**Films that contain oxygen and their ionisation energy and minimum direct gap**

For 17 films that contain oxygen we compute the ionisation energy and minimum direct gap with HSE06, using the unnamed code, and collect the results in the table below. A relaxation with r2SCAN precedes these calculations and fixes the crystal structures.

```
crystal           crystal structure    film  ionisation energy (eV)  minimum direct gap (eV)
ThHfSi2O8(100)                I-4m2  10.3 Å                   8.060                     5.97
ZrO2(101)                  P4_2/nmc  11.8 Å                   7.761                     5.41
Li2MgZrO4(100)                I-4m2   8.4 Å                   6.268                     5.19
LuVO4(110)                 I4_1/amd   5.0 Å                   8.688                     4.65
HfO2(110)                  P4_2/mnm  10.4 Å                   7.967                     4.56
ZrTiO4(100)                    Pmma   5.8 Å                   7.440                     4.17
LaYO3(11-20)                  P-3m1   3.8 Å                   5.093                     3.95
Th2CeO6(001)                   Immm  11.7 Å                   5.270                     3.33
CuPbAsO4(001)                   P-1  15.0 Å                   7.212                     2.85
NaCoO2(11-20)                  R-3m   7.2 Å                   4.744                     2.42
ScGaCu2O4(11-20)              P-3m1   4.6 Å                   4.945                     2.24
WO3(11-20)                   P6/mmm  12.4 Å                   8.051                     2.23
ScInCu2O4(11-20)              P-3m1   4.9 Å                   4.882                     1.70
Ba2Sr2P2O(100)               I4/mmm   9.6 Å                   2.457                     1.11
Sr2Ca2BiSbO(100)               I4mm   4.8 Å                   3.242                     0.96
CaRu2O6(11-20)                P-31m   5.2 Å                   5.332                     0.73
LiNbO2(11-20)              P6_3/mmc   4.3 Å                   3.233                     0.69
```

Crystals with a larger minimum direct gap mostly have a higher ionisation energy as well. One exception concerns Li2MgZrO4(100) and WO3(11-20): Li2MgZrO4(100) has the larger minimum direct gap, 5.19 eV compared with 2.23 eV, but its ionisation energy, 6.268 eV, is lower than the 8.051 eV of WO3(11-20).